The table lists the band gap and ionisation energy of 12 sheets that contain sulfur, calculated with HSE06 in VASP. Structural relaxation preceded these calculations and used rev-vdW-DF2.

| crystal | form | band gap (eV) | ionisation energy (eV) |
|---|---|---|---|
| HfSnS4 | single layer | 1.119 | 7.2 |
| CrSBr | single layer | 1.939 | 7.0 |
| TiS2 | 4 layers | 0.918 | 6.8 |
| CrPS4 | single layer | 2.196 | 6.6 |
| Sc2Ge2S5 | single layer | 1.484 | 6.3 |
| Mo2SeS3 | 2 layers | 1.855 | 6.1 |
| GeSnS3 | single layer | 2.602 | 6.1 |
| WS2 | 2 layers | 2.053 | 5.8 |
| GeS | 4 layers | 1.937 | 5.3 |
| Ge4SeS3 | single layer | 1.776 | 4.9 |
| Ge4Te2SeS | 2 layers | 1.016 | 4.7 |
| PbSnS2 | 2 layers | 1.647 | 4.2 |

At 2.602 eV, the band gap of GeSnS3 is the largest in the table. That of TiS2, at 0.918 eV, is the smallest. No clear link between the band gap and the ionisation energy appears in these data. A near match in band gap (1.939 eV for CrSBr, 1.937 eV for GeS) comes with a clear gap in ionisation energy (7.0 eV against 5.3 eV).